We calculated the elastic constant C13, elastic constant C33 and volume per atom of 11 crystals of space group P3m1 with SevenNet-l3i5 in SevenNet and list the results below.

| crystal | C13 (GPa) | C33 (GPa) | volume per atom (Å³) |
|---|---|---|---|
| In3SbAs2 | 29.1 | 73.2 | 31.96 |
| VSiSnC | 123.9 | 292.5 | 16.78 |
| ZrNbC | 90.1 | 246.4 | 15.83 |
| In2Cu9Au | 80.8 | 170.8 | 14.43 |
| ZrSiC2 | 86.1 | 297.2 | 13.56 |
| GaBAsN | 48.2 | 188.1 | 13.09 |
| Y2Sc3GaN6 | 100.9 | 350.6 | 12.32 |
| ZrHfTiN3 | 189.8 | 407.1 | 11.23 |
| Fe3Co10Pt | 2.2 | 362.9 | 11.14 |
| HfTi4NbN6 | 206.5 | 402.9 | 10.20 |
| TiV2MoN4 | 156.0 | 617.2 | 9.55 |

At the top of the elastic constant C33 scale stands TiV2MoN4 with 617.2 GPa, at the bottom In3SbAs2 with 73.2 GPa. Ordered by elastic constant C33, the crystals fall roughly into the reverse order of volume per atom. The trend does not hold for VSiSnC relative to In2Cu9Au. The elastic constant C33 is higher for VSiSnC (292.5 GPa) than for In2Cu9Au (170.8 GPa), while the volume per atom is larger for VSiSnC (16.78 Å³) than for In2Cu9Au (14.43 Å³). Of the crystals listed, 3 contain titanium. Their elastic constant C33 averages 475.7 GPa, that of the others 247.7 GPa.

Not all of these crystals need be realizable, since calculations of this kind do not address synthesis, and some exist only on paper.